**Table of density and mean nearest-neighbour distance for crystals of space group Pm**

Here we compare 9 crystals of space group Pm. We calculate their density and mean nearest-neighbour distance with LDA, using VASP 6.6.1. The formula gives the mean atomic mass directly, independent of the calculations.

| crystal | density (g/cm³) | mean nearest-neighbour distance (Å) | mean atomic mass (u) |
|---|---|---|---|
| AlBN2 | 3.0 | 1.5254 | 16 |
| ZrHfTi2O8 | 3.7 | 1.8720 | 41 |
| Ta3VS10 | 4.8 | 2.2660 | 65 |
| MgZn3O4 | 5.2 | 1.9474 | 36 |
| BaSrTe2O6 | 5.8 | 2.0329 | 58 |
| B2SbAs | 5.9 | 2.1005 | 55 |
| Hf2NbWO8 | 9.0 | 2.0076 | 63 |
| Lu3YO6 | 9.7 | 2.1746 | 71 |
| V2W3C2N3 | 12.7 | 2.1105 | 72 |

On the whole, the crystals with the larger mean nearest-neighbour distance also have the higher mean atomic mass. Compare Ta3VS10 and V2W3C2N3. The mean nearest-neighbour distance of Ta3VS10 is larger, 2.2660 Å against 2.1105 Å, but its mean atomic mass is lower: 65 u against 72 u. Of all entries, Ta3VS10 shows the largest mean nearest-neighbour distance (2.2660 Å), while AlBN2 shows the smallest mean nearest-neighbour distance (1.5254 Å).